# A table of formation energy, lattice parameter a and density of states near the Fermi level for crystals of space group P3m1 that contain carbon

The table lists the formation energy, lattice parameter a and density of states near the Fermi level of 7 crystals of space group P3m1 that contain carbon, calculated with WC in SIESTA. The mean atomic mass requires no calculation, since the formula alone fixes it.

```
crystal   formation energy (eV/atom)  a (Å)  DOS within 0.2 eV of the Fermi level (states/eV per atom)  mean atomic mass (u)
Ge2Pb5C3                      1.1237   3.72                                                       0.29                121.73
Ge2Sn5C3                      0.6782   3.57                                                       0.24                 77.48
Si7C                          0.2365   3.66                                                       0.10                 26.08
Si5Ge2C3                      0.1206   3.08                                                       0.21                 32.17
Hf3Ti3C4                     −0.7905   3.18                                                       0.40                 72.71
TiNbCN                       −0.9738   2.97                                                       0.74                 41.70
HfTiCN                       −1.3891   3.08                                                       0.40                 63.09
```

- At the top of the formation energy scale stands Ge2Pb5C3 with 1.1237 eV/atom, at the bottom HfTiCN with −1.3891 eV/atom.
- Crystals with a higher formation energy tend to have a larger lattice parameter a as well.
- The trend does not hold for Ge2Sn5C3 relative to Si7C. The formation energy is higher for Ge2Sn5C3 (0.6782 eV/atom) than for Si7C (0.2365 eV/atom), while the lattice parameter a is smaller for Ge2Sn5C3 (3.57 Å) than for Si7C (3.66 Å).
- Averaged over the 3 crystals that contain titanium, the formation energy is −1.0511 eV/atom, against 0.5397 eV/atom for the rest.